The following table contains shear modulus and Poisson's ratio for 7 crystals of two elements. The values were calculated with Quantum ESPRESSO 7.5 at the PBEsol level.

| crystal | structure | shear modulus (GPa) | Poisson's ratio |
|---|---|---|---|
| Na2O | antifluorite | 31.8 | 0.23 |
| CsAu | CsCl type | 8.3 | 0.27 |
| SiS2 | P3_221 | 17.5 | 0.29 |
| TiAu | P4/nmm | 71.7 | 0.31 |
| Al2Ir | P-62m | 80.2 | 0.31 |
| TiO2 | Pnma | 23.7 | 0.34 |
| TlCl | Cmcm | 7.2 | 0.35 |

Within this set of crystals, the shear modulus shows no evident dependence on the Poisson's ratio. The highest shear modulus in the table is found for Al2Ir (80.2 GPa), the lowest for TlCl (7.2 GPa).